# Computed minimum optical phonon frequency, minimum direct gap, volume per atom and maximum zone-centre phonon frequency without LO shift across crystals of space group Pmm2

This table contains 11 crystals of space group Pmm2 and their minimum optical phonon frequency, minimum direct gap, volume per atom and maximum zone-centre phonon frequency without LO shift, each calculated with PBE in VASP.

```json
[
  {"crystal": "BaTiTe2H2", "min. optical phonon at Γ (cm⁻¹)": 48.5, "minimum direct gap (eV)": 0.3, "volume per atom (Å³)": 20.419, "max. phonon at Γ, no LO shift (cm⁻¹)": 1289.7},
  {"crystal": "HfTiGe2O6", "min. optical phonon at Γ (cm⁻¹)": -166.4, "minimum direct gap (eV)": 2.2, "volume per atom (Å³)": 13.515, "max. phonon at Γ, no LO shift (cm⁻¹)": 807.9},
  {"crystal": "BaTiSO2", "min. optical phonon at Γ (cm⁻¹)": -64.8, "minimum direct gap (eV)": 1.5, "volume per atom (Å³)": 18.254, "max. phonon at Γ, no LO shift (cm⁻¹)": 759.7},
  {"crystal": "Ba2TaBiO6", "min. optical phonon at Γ (cm⁻¹)": -29.9, "minimum direct gap (eV)": 2.4, "volume per atom (Å³)": 18.275, "max. phonon at Γ, no LO shift (cm⁻¹)": 754.8},
  {"crystal": "SrTi2PbO6", "min. optical phonon at Γ (cm⁻¹)": 74.5, "minimum direct gap (eV)": 2.9, "volume per atom (Å³)": 13.854, "max. phonon at Γ, no LO shift (cm⁻¹)": 741.9},
  {"crystal": "BaSrHfPbO6", "min. optical phonon at Γ (cm⁻¹)": -116.3, "minimum direct gap (eV)": 1.5, "volume per atom (Å³)": 15.197, "max. phonon at Γ, no LO shift (cm⁻¹)": 730.8},
  {"crystal": "ScAl3N4", "min. optical phonon at Γ (cm⁻¹)": 182.5, "minimum direct gap (eV)": 2.9, "volume per atom (Å³)": 11.585, "max. phonon at Γ, no LO shift (cm⁻¹)": 726.1},
  {"crystal": "KLaZr2O6", "min. optical phonon at Γ (cm⁻¹)": 46.4, "minimum direct gap (eV)": 3.6, "volume per atom (Å³)": 14.527, "max. phonon at Γ, no LO shift (cm⁻¹)": 720.8},
  {"crystal": "AlInAsP", "min. optical phonon at Γ (cm⁻¹)": 80.2, "minimum direct gap (eV)": 0.9, "volume per atom (Å³)": 24.839, "max. phonon at Γ, no LO shift (cm⁻¹)": 383.0},
  {"crystal": "CaMgAsBr", "min. optical phonon at Γ (cm⁻¹)": 59.7, "minimum direct gap (eV)": 1.3, "volume per atom (Å³)": 33.488, "max. phonon at Γ, no LO shift (cm⁻¹)": 333.4},
  {"crystal": "ZnCdTeSe", "min. optical phonon at Γ (cm⁻¹)": 45.6, "minimum direct gap (eV)": 0.5, "volume per atom (Å³)": 29.587, "max. phonon at Γ, no LO shift (cm⁻¹)": 172.9}
]
```

Crystals with a larger minimum direct gap tend to have a smaller volume per atom. The tendency does not hold for CaMgAsBr and BaTiTe2H2. The minimum direct gap of CaMgAsBr is larger, 1.3 eV against 0.3 eV, but its volume per atom, 33.488 Å³, is larger than that of BaTiTe2H2, 20.419 Å³. One more deviation occurs between Ba2TaBiO6 and BaSrHfPbO6. Despite the larger minimum direct gap of Ba2TaBiO6 (2.4 eV, compared with 1.5 eV for BaSrHfPbO6), its volume per atom is larger: 18.275 Å³ against 15.197 Å³. For the 6 crystals that contain oxygen, the mean minimum direct gap is 2.4 eV. For the remaining crystals it is 1.2 eV. The largest minimum direct gap in the table belongs to KLaZr2O6, at 3.6 eV. The smallest minimum direct gap belongs to BaTiTe2H2, at 0.3 eV. The densities here are likely slightly low, as PBE usually overestimates volumes by a small amount. Phonon frequencies listed with a negative sign are imaginary. A structure that has such a mode is not stable in the form considered here.